### Calculated longitudinal speed of sound, mean nearest-neighbour distance, Fermi velocity and density of states near the Fermi level of crystals that contain niobium

Calculations with PBE in VASP 6.6.1 give the longitudinal speed of sound, mean nearest-neighbour distance, Fermi velocity and density of states near the Fermi level of the 11 crystals that contain niobium collected in the table.

| crystal | longitudinal speed of sound (km/s) | mean nearest-neighbour distance (Å) | mean Fermi velocity (×10⁵ m/s) | DOS within 0.2 eV of the Fermi level (states/eV per atom) |
|---|---|---|---|---|
| ZrNbC2 (P4/mmm) | 8.5 | 2.285 | 6.65 | 0.3 |
| Nb2SiN (P4/mmm) | 6.9 | 2.397 | 5.45 | 0.6 |
| NbVSi2 (Pmmm) | 6.8 | 2.554 | 4.89 | 0.6 |
| TaNbB2 (P4/mmm) | 6.8 | 2.302 | 5.37 | 0.2 |
| NbCo3 (Cu3Au type) | 6.6 | 2.567 | 2.51 | 1.0 |
| NbNiSi (half-Heusler) | 6.4 | 2.454 | 3.06 | 1.0 |
| NbAl (Cmmm) | 6.4 | 2.821 | 5.15 | 0.5 |
| NbCoRu2 (P4/mmm) | 6.3 | 2.696 | 3.68 | 1.2 |
| NbMo3 (Cmmm) | 6.2 | 2.729 | 6.75 | 0.5 |
| NbIr3 (Cu3Au type) | 5.7 | 2.773 | 5.96 | 0.4 |
| NbW2 (Fmmm) | 5.1 | 2.750 | 7.87 | 0.5 |

Of all the crystals listed, ZrNbC2 has the highest longitudinal speed of sound (8.5 km/s) and NbW2 the lowest (5.1 km/s). As a rule, though not always, the crystals whose mean nearest-neighbour distance is larger are those whose longitudinal speed of sound is lower. Compare NbAl with NbMo3. The mean nearest-neighbour distance of NbAl is 2.821 Å, that of NbMo3 2.729 Å, and yet the longitudinal speed of sound of NbAl (6.4 km/s) is higher than that of NbMo3 (6.2 km/s).